PBEsol calculations performed in GPAW provide the density, formation energy and volume per atom of the 11 crystals that contain sulfur collected here. Of the quantities in the table, the mean atomic mass alone is fixed by the formula and is not a calculated result.

```
crystal	density (g/cm³)	formation energy (eV/atom)	volume per atom (Å³)	mean atomic mass (u)
Ti2NiSe2S2 (Cm)	5.437	-1.1277	16.4	53.8
VCu3S4 (I-42m)	4.416	-0.5228	17.4	46.2
Au8S (Immm)	15.823	0.2688	18.7	178.6
Ge3SeS2 (I4/mmm)	5.042	-0.2734	19.8	60.2
AlGa2InS6 (Cm)	3.910	-0.7404	20.1	47.4
Mg2ScCuS4 (I-42m)	2.758	-1.2829	21.5	35.7
Mg2Sn2Te3S (Pmmm)	5.466	-0.5758	26.6	87.6
AlGaCdTe2S2 (C2)	4.684	-0.5767	26.8	75.5
YS (zinc blende)	3.644	-1.6555	27.6	60.5
Au2HgSiTe3S (Cm)	7.803	-0.0779	27.6	129.7
CsNaS (P4/nmm)	3.552	-1.1156	29.3	62.7
```

Density and formation energy are positively correlated in this set: crystals whose density is higher mostly have a higher formation energy. One exception concerns Ti2NiSe2S2 and VCu3S4. The density is higher for Ti2NiSe2S2 (5.437 g/cm³) than for VCu3S4 (4.416 g/cm³), whereas the formation energy is lower for Ti2NiSe2S2 (-1.1277 eV/atom) than for VCu3S4 (-0.5228 eV/atom).